Listed here are 9 crystals of space group P3m1 that contain aluminium with their formation energy and volume per atom. The values were calculated with PBE, using VASP.

\begin{tabular}{lrr}
\hline
crystal & formation energy (eV/atom) & volume per atom (Å³) \\
\hline
AlGaBAs3 & -0.077 & 20.4 \\
CaAlCdSi2 & -0.120 & 22.7 \\
TiAlCo & -0.141 & 14.4 \\
Ta2NbMn8Al & -0.212 & 12.9 \\
Al2In3BN6 & -0.245 & 12.5 \\
Al3PN4 & -0.708 & 10.9 \\
Al2GaBN4 & -0.859 & 9.8 \\
Al5Ga2BN8 & -1.009 & 10.4 \\
LuAlO3 & -3.124 & 12.2 \\
\hline
\end{tabular}

A larger volume per atom generally goes with a higher formation energy in this table, with some exceptions. Compared with Al2GaBN4, LuAlO3 has the larger volume per atom (12.2 Å³ against 9.8 Å³) and yet the lower formation energy (−3.124 eV/atom against −0.859 eV/atom). The formation energy is highest for AlGaBAs3 and lowest for LuAlO3, the two values being −0.077 eV/atom and −3.124 eV/atom.

Such calculations leave open whether each of these crystals can be made, and some of them exist only on paper.